## Crystals of space group I4_1/a: volume per atom, effective electron mass, band gap and density

What this table holds is the volume per atom, effective electron mass, band gap and density of 7 crystals of space group I4_1/a. None of it is measured: every value comes from PBEsol calculations run in CP2K 2026.2.

```
crystal  volume per atom (Å³)  electron mass (mₑ)  band gap (eV)  density (g/cm³)
CaWO4                   12.92                 3.0          4.144              6.2
CaMoO4                  12.96                 2.6          3.283              4.3
ScNbO4                  10.79                 1.8          3.274              5.2
BaWS4                   28.26                 1.3          1.420              4.4
YAsO4                   11.70                 0.5          3.473              5.4
YTaO4                   12.09                 1.7          4.454              7.6
CaSeO4                  12.65                 0.5          2.977              4.0
```

Looking across the table, a higher density tends to come with a larger band gap. Compare ScNbO4 with CaMoO4. The density is higher for ScNbO4 (5.2 g/cm³ against 4.3 g/cm³), but the band gap of ScNbO4 is smaller (3.274 eV against 3.283 eV). If you run down the column, YTaO4 has the largest band gap at 4.454 eV, and BaWS4 has the smallest at 1.420 eV.